### Calculated maximum shift of a host atom and outward shift of the neighbours of point defects in crystals that contain indium

This table collects calculated maximum shift of a host atom and outward shift of the neighbours for 7 point defects in crystals that contain indium, obtained with PBEsol as implemented in CP2K.

```json
[
  {"crystal": "AlInO3", "crystal structure": "P6_3/mmc", "defect": "Al-on-In antisite, cell of 40 atoms", "max. shift of a host atom (Å)": 0.18, "mean outward shift of neighbours (Å)": -0.18},
  {"crystal": "InAgPt3O8", "crystal structure": "R3m", "defect": "O vacancy (site 4 of 4), cell of 25 atoms", "max. shift of a host atom (Å)": 0.73, "mean outward shift of neighbours (Å)": -0.19},
  {"crystal": "InSb", "crystal structure": "zinc blende", "defect": "Sb vacancy, cell of 31 atoms", "max. shift of a host atom (Å)": 0.43, "mean outward shift of neighbours (Å)": -0.43},
  {"crystal": "In2SbP", "crystal structure": "P3m1", "defect": "In-on-Sb antisite (site 2 of 2), cell of 32 atoms", "max. shift of a host atom (Å)": 0.19, "mean outward shift of neighbours (Å)": -0.05},
  {"crystal": "Zr4AlInN2", "crystal structure": "P-6m2", "defect": "Al-on-In antisite, −2% biaxial strain in the (0001) plane, cell of 32 atoms", "max. shift of a host atom (Å)": 0.03, "mean outward shift of neighbours (Å)": -0.01},
  {"crystal": "GaIn2AsP2", "crystal structure": "P3m1", "defect": "In vacancy (next to 3 As and 1 P), cell of 23 atoms", "max. shift of a host atom (Å)": 0.47, "mean outward shift of neighbours (Å)": -0.40},
  {"crystal": "AlInP2", "crystal structure": "P-4m2", "defect": "In vacancy, −1% biaxial strain in the (001) plane, cell of 31 atoms", "max. shift of a host atom (Å)": 0.39, "mean outward shift of neighbours (Å)": -0.34}
]
```

Across the table, maximum shift of a host atom and outward shift of the neighbours tend to move in opposite directions: where the maximum shift of a host atom is larger, the outward shift of the neighbours is mostly smaller. Compared with the Sb vacancy in InSb, the O vacancy in InAgPt3O8 has the larger maximum shift of a host atom (0.73 Å against 0.43 Å), but its outward shift of the neighbours, -0.19 Å, is larger than the -0.43 Å of the Sb vacancy in InSb. The maximum shift of a host atom ranges from 0.03 Å for the Al-on-In antisite in Zr4AlInN2 to 0.73 Å for the O vacancy in InAgPt3O8.